Calculated band gap and maximum atomic spin moment of crystals of space group Fm-3m

Below are 15 crystals of space group Fm-3m. Their band gap and maximum atomic spin moment come from calculations with LAK in VASP. The relaxation of the structures was done beforehand, with PBEsol. The column with the mean atomic mass needs no calculation. The formula is enough to find it.

| crystal | mean atomic mass (u) | band gap (eV) | max. spin moment of an atom (μB) |
|---|---|---|---|
| Ba2VSbO6 | 54.34 | 0.0 | 1.9 |
| Ba2ZrRuO6 | 56.29 | 0.0 | 1.5 |
| Sr2CrFeSe6 | 75.69 | 0.0 | 3.4 |
| Cs2VPbCl6 | 73.67 | 2.1 | 2.6 |
| Ba2CaIrO6 | 60.30 | 0.7 | 1.7 |
| Cs2VPbI6 | 128.54 | 1.8 | 2.6 |
| Ba2CoWO6 | 61.34 | 0.0 | 2.7 |
| Ca2NiMoO6 | 33.08 | 1.5 | 1.7 |
| Ba2NiMoO6 | 52.53 | 2.1 | 1.7 |
| Cs2VPbBr6 | 100.34 | 2.0 | 2.6 |
| La2FeSnS6 | 64.47 | 0.0 | 3.3 |
| Sr2NiMoO6 | 42.59 | 1.7 | 1.7 |
| NiMoPb2O6 | 66.50 | 1.6 | 1.7 |
| Ba2IrBiO6 | 77.19 | 0.0 | 1.2 |
| Ba2SrIrO6 | 65.05 | 0.8 | 1.8 |

In the series Cs2VPbCl6 2.1 eV, Cs2VPbBr6 2.0 eV, Cs2VPbI6 1.8 eV, one element moves down its group. The band gap goes down every time. For these crystals, the mean atomic mass does not follow the band gap in any clear way. Taking only the 3 crystals that contain caesium, the mean band gap is 2.0 eV. Taking all the others, it is 0.7 eV.